What you see in the table are the mean nearest-neighbour distances of 12 crystals that contain zirconium, calculated with PBEsol using Quantum ESPRESSO. The mean atomic mass is not a calculated result. It follows directly from the formula.

```
crystal,structure,mean nearest-neighbour distance (Å),mean atomic mass (u)
ZrCuPb2,P4/nmm,2.86,142.29
ZrHfN2,C2/m,2.25,74.43
Zr2TiAl,P4/mmm,2.99,64.32
Zr3TiN2,Pm,2.17,58.26
La2ZrZnO6,Fm-3m,2.17,53.04
BaZrCuO4,I4mm,2.08,50.87
ZrHfGe2O8,I-4m2,1.81,45.25
Zr2Ti2NbN5,Immm,2.17,44.11
ZrGeO4,P4/nbm,1.86,37.98
Zr2NbB6,R-3m,2.03,37.80
ZrTiO4,P2/c,1.95,33.85
ZrTi3O8,P-4m2,1.96,30.23
```

Of all the crystals here, Zr2TiAl has the largest mean nearest-neighbour distance, at 2.99 Å, and ZrHfGe2O8 has the smallest, at 1.81 Å. In general, a larger mean nearest-neighbour distance comes with a higher mean atomic mass in this table, with some exceptions. Not every pair fits. For Zr2NbB6 the mean nearest-neighbour distance is 2.03 Å and for ZrHfGe2O8 it is 1.81 Å, so Zr2NbB6 is ahead there. Its mean atomic mass, however, is lower: 37.80 u for Zr2NbB6, 45.25 u for ZrHfGe2O8. Comparing Zr2Ti2NbN5 with BaZrCuO4 likewise goes against the trend. With 2.17 Å, Zr2Ti2NbN5 has a larger mean nearest-neighbour distance than BaZrCuO4 at 2.08 Å, but Zr2Ti2NbN5 ends up with a mean atomic mass of 44.11 u, which is lower than the 50.87 u we get for BaZrCuO4.